For 14 crystals that contain tungsten, minimum optical phonon frequency, density and maximum zone-centre phonon frequency without LO shift were calculated with PET-OMAD-S in UPET and are tabulated below. The mean atomic mass is not a calculated result but follows from the formula.

```
crystal   structure  min. optical phonon at Γ (cm⁻¹)  density (g/cm³)  max. phonon at Γ, no LO shift (cm⁻¹)  mean atomic mass (u)
TaW2Mo2        Fmm2                            75.79           15.475                                   240                148.11
NbWSe4         Cmmm                            15.97            7.570                                   283                 98.77
TaAl2W       P4/mmm                            78.67           11.061                                   321                104.69
Nb3Zn4W3       Amm2                            58.29           11.968                                   338                109.18
WP          WC type                           396.05           12.526                                   405                107.41
TaW2MoP4         Cm                           132.52           11.018                                   435                 96.06
WS2        P4_2/mnm                            46.68            7.611                                   499                 82.65
WO3       ReO3 type                          −192.91            6.984                                   582                 57.96
WMo5N6        P-3m1                            86.79           10.541                                   631                 62.30
HfW3C2     P6_3/mmc                            18.33           15.837                                   674                125.67
TiWO4          Pmmm                           −76.53            7.596                                   741                 49.28
W3N8           Cmmm                          −238.71            8.319                                   887                 60.33
RbW2O6        Fm-3m                           164.59            7.778                                   912                 61.02
WSi2GeO8       P3m1                          −149.34            2.836                                  1118                 36.72
```

WSi2GeO8 has the highest maximum zone-centre phonon frequency without LO shift (1118 cm⁻¹), TaW2Mo2 the lowest (240 cm⁻¹). Crystals with a higher mean atomic mass mostly have a lower maximum zone-centre phonon frequency without LO shift. Counter to this, the maximum zone-centre phonon frequency without LO shift of HfW3C2 (674 cm⁻¹) is higher than that of NbWSe4 (283 cm⁻¹), although HfW3C2 has the higher mean atomic mass (125.67 u against 98.77 u). The mean maximum zone-centre phonon frequency without LO shift is 838 cm⁻¹ for the 4 crystals that contain oxygen and 471 cm⁻¹ for all others. Imaginary phonon frequencies appear in the table with a negative sign. Their presence indicates that this form of the structure is not stable.